# Densities of states near the Fermi level for a set of crystals of two elements

Table contents: densities of states near the Fermi level of 16 crystals of two elements, from PBEsol calculations performed with GPAW 26.7.0. Crystal structures were relaxed beforehand with r2SCAN. The mean atomic mass is not a calculated quantity. It follows directly from the chemical formula.

```
crystal	structure	mean atomic mass (u)	DOS within 0.2 eV of the Fermi level (states/eV per atom)
Ti3Mo4	C2/m	75.34	1.12
Hf2Co	I4/mcm	138.64	1.02
Ta2Ni	I4/mcm	140.20	0.98
PtS	zinc blende	113.57	0.89
AlCo	P2_13	42.96	0.82
ScTe	NiAs type	86.28	0.80
Ti3Al5	Pmmm	34.81	0.59
VSi2	P6_222	35.70	0.58
Ta2S5	Cmmm	74.60	0.58
Ta3Al5	Pmmm	84.72	0.50
Ta3Mo4	C2/m	132.38	0.49
MoB2	P6/mmm	39.19	0.49
MoB	Cmcm	53.38	0.46
ReB2	P6_3/mmc	69.28	0.21
TaN	NiAs type	97.48	0.17
YSb	rock salt	105.33	0.15
```

The highest density of states near the Fermi level is found for Ti3Mo4, the lowest density of states near the Fermi level for YSb. Within this table, density of states near the Fermi level does not follow mean atomic mass in any evident way.